We calculated the ionisation energy, electron affinity and minimum direct gap of 7 films with (110) faces that contain tellurium with HSE06, using VASP 6.6.1. The results are collected in the table. We took the crystal structures from an earlier relaxation with r2SCAN.

```
crystal        crystal structure    film  ionisation energy (eV)  electron affinity (eV)  minimum direct gap (eV)
SnPbTe2(110)              P4/mmm   9.5 Å                   4.387                   3.665                    0.722
TiRuTe(110)         half-Heusler  10.7 Å                   4.384                   3.504                    0.880
LaBiTe2O(110)             P4/nmm   8.5 Å                   4.806                   3.899                    0.924
SnTe(110)              rock salt   9.1 Å                   4.744                   3.772                    0.991
HgTe(110)            zinc blende   6.9 Å                   5.332                   3.959                    1.373
CdPb4Te5(110)               I4/m  14.2 Å                   4.861                   3.626                    1.409
HgCdTe2(110)              Pmc2_1  11.9 Å                   5.545                   4.122                    1.423
```

There is a tendency for the minimum direct gap to be larger when the ionisation energy is higher. One exception is SnPbTe2(110). Its ionisation energy is higher than that of TiRuTe(110) (4.387 eV against 4.384 eV), and still its minimum direct gap, at 0.722 eV, is smaller than that of TiRuTe(110), at 0.880 eV. The minimum direct gap ranges from 0.722 eV for SnPbTe2(110) to 1.423 eV for HgCdTe2(110).